Mean nearest-neighbour distance and surface energy of films with (100) faces

The following table gives mean nearest-neighbour distance and surface energy for 10 films with (100) faces, as calculated by UPET at the PET-OMat-S level.

```
crystal	crystal structure	film	mean nearest-neighbour distance (Å)	surface energy (J/m²)
Li4NiPdAs4(100)	C2/m	6.3 Å	2.55	0.25
SnPb3Te2Se2(100)	C2/m	21.6 Å	3.04	0.26
LaBiSe2O(100)	P4/nmm	4.1 Å	2.51	0.30
NaZnSb(100)	P4/nmm	6.6 Å	2.85	0.30
TiSiGe(100)	Fdd2	3.7 Å	2.51	1.55
CeCo2Si2(100)	I4/mmm	3.9 Å	2.27	1.62
LaIr2Si2(100)	I4/mmm	4.1 Å	2.47	1.65
CrMoO4(100)	Cmmm	13.0 Å	1.93	1.77
FeCoNi(100)	Imm2	4.9 Å	2.40	2.38
MnFeCo(100)	I4mm	7.0 Å	2.42	2.48
```

Mean nearest-neighbour distance ranges from 1.93 Å for CrMoO4(100) to 3.04 Å for SnPb3Te2Se2(100). A higher surface energy mostly goes with a smaller mean nearest-neighbour distance. MnFeCo(100) and CeCo2Si2(100) do not follow this tendency. The surface energy of MnFeCo(100) is higher (2.48 J/m² vs. 1.62 J/m²), yet its mean nearest-neighbour distance is larger than that of CeCo2Si2(100) (2.42 Å vs. 2.27 Å).